# Table of elastic constant C13, elastic constant C12 and Debye temperature for crystals of four elements

Listed below are the elastic constant C13, elastic constant C12 and Debye temperature of 12 crystals of four elements. All values were calculated with SevenNet-l3i5+D3(BJ) using SevenNet 0.13.0.

\begin{tabular}{lrrrr}
\hline
crystal & structure & C13 (GPa) & C12 (GPa) & elastic Debye temperature (K) \\
\hline
Sc8AlGaN10 & R-3m & 108.1 & 139.68 & 763 \\
LaSc2AlO6 & R3 & 98.0 & 131.83 & 581 \\
Sc2AlInO6 & P-6m2 & 116.1 & 171.59 & 550 \\
ZrHfGe2O8 & I-4 & 144.7 & 174.72 & 530 \\
Ba2ZrSnO6 & P4/mmm & 82.4 & 78.12 & 508 \\
Zn2AlIn3O8 & R-3m & 105.2 & 117.31 & 466 \\
Zn4SiGeO8 & I-4 & 109.4 & 109.63 & 418 \\
Zn2AlAgO4 & I-42m & 110.1 & 123.51 & 324 \\
Ti2NiPtGe2 & P-4m2 & 148.3 & 123.22 & 320 \\
Al2In3As3P2 & R3m & 39.0 & 42.10 & 291 \\
AlCu2BSe4 & I-4 & 61.4 & 62.24 & 275 \\
BaHgAsF & P4/nmm & 36.5 & 42.77 & 184 \\
\hline
\end{tabular}

Where the elastic constant C12 is higher, the Debye temperature is usually higher too. Zn2AlAgO4 does not follow this tendency. Compared with Ba2ZrSnO6, it has the higher elastic constant C12 (123.51 GPa against 78.12 GPa), but the lower Debye temperature (324 K against 508 K). A Debye temperature of 763 K is calculated for Sc8AlGaN10, the highest value in the table. The lowest, 184 K, belongs to BaHgAsF.

It cannot be concluded from these calculations that all of the crystals can be made. Several exist only on paper.